**Progress table: Debye temperature, density, volume per atom and band gap of crystals that contain oxygen**

I have now computed Debye temperature, density, volume per atom and band gap for 14 crystals that contain oxygen with rev-vdW-DF2, running CP2K, and the results are collected in the following table.

```
crystal         structure  elastic Debye temperature (K)  density (g/cm³)  volume per atom (Å³)  band gap (eV)
CdO             rock salt                         342.65            7.902                13.492           0.00
Li2PtO2              Immm                         372.49            7.439                10.757           1.50
CeO2             fluorite                         427.49            7.011                13.588           1.62
SrO             rock salt                         442.23            4.908                17.529           3.37
SrTaO3   cubic perovskite                         468.32            8.034                13.087           0.00
SrHfO3   cubic perovskite                         517.13            7.517                13.877           3.77
BaGeO3   cubic perovskite                         562.80            6.708                12.771           0.00
Li2NiO2              Immm                         578.08            3.676                 9.447           0.59
SrZrO3   cubic perovskite                         579.38            5.198                14.493           3.26
SiO2               P6_222                         626.31            2.408                13.809           6.75
SrGeO3   cubic perovskite                         645.97            5.980                11.565           0.00
CaO             rock salt                         665.73            3.325                14.001           3.67
GeO2               rutile                         719.24            5.916                 9.789           1.04
CaGeO3   cubic perovskite                         728.92            4.903                10.885           0.20
```

As far as I can see, the density tends to run against the Debye temperature: where the Debye temperature is higher, the density is usually lower. The trend does not hold for GeO2 and Li2NiO2. Although the Debye temperature of GeO2 is higher (719.24 K compared with 578.08 K), its density of 5.916 g/cm³ is higher than the 3.676 g/cm³ of Li2NiO2. In the series CaGeO3 728.92 K, SrGeO3 645.97 K, BaGeO3 562.80 K, only one element changes, moving down a group, and the Debye temperature falls at each step. The Debye temperature ranges from 342.65 K for CdO to 728.92 K for CaGeO3.